The table lists 10 crystals with the cubic Laves structure together with their formation energy, density and lattice parameter a, as calculated with PBE in Quantum ESPRESSO. We did not calculate the mean atomic mass. It is simply worked out from the formula.

```
crystal,formation energy (eV/atom),density (g/cm³),mean atomic mass (u),a (Å)
Au2Bi,-0.0528,15.2,201,8.085
NbZn2,-0.1521,8.2,75,7.136
SrRh2,-0.2360,8.4,98,7.754
V2Mo,0.0114,7.6,66,7.005
HfNi2,-0.4762,11.8,99,6.927
HfCo2,-0.3441,12.1,99,6.882
ZrIr2,-0.6802,15.4,159,7.423
ZrZn2,-0.2851,7.3,74,7.384
BaRh2,-0.0901,9.1,114,7.932
TaCo2,-0.1966,13.1,100,6.718
```

Where the density is higher, the mean atomic mass is usually higher too. The trend does not hold for HfCo2 compared with BaRh2. With 12.1 g/cm³ against 9.1 g/cm³, HfCo2 has the higher density, but its mean atomic mass of 99 u is lower than that of BaRh2, which is 114 u. BaRh2 ends up less dense than HfCo2 despite its heavier atoms, because its volume per atom is 20.795 Å³ while that of HfCo2 is 13.582 Å³. The extra room per atom is enough to account for it. At the top end of the density column is ZrIr2 (15.4 g/cm³), and at the bottom end is ZrZn2 (7.3 g/cm³). Volumes from PBE tend to be a little larger than measured ones, which makes the densities slightly too low.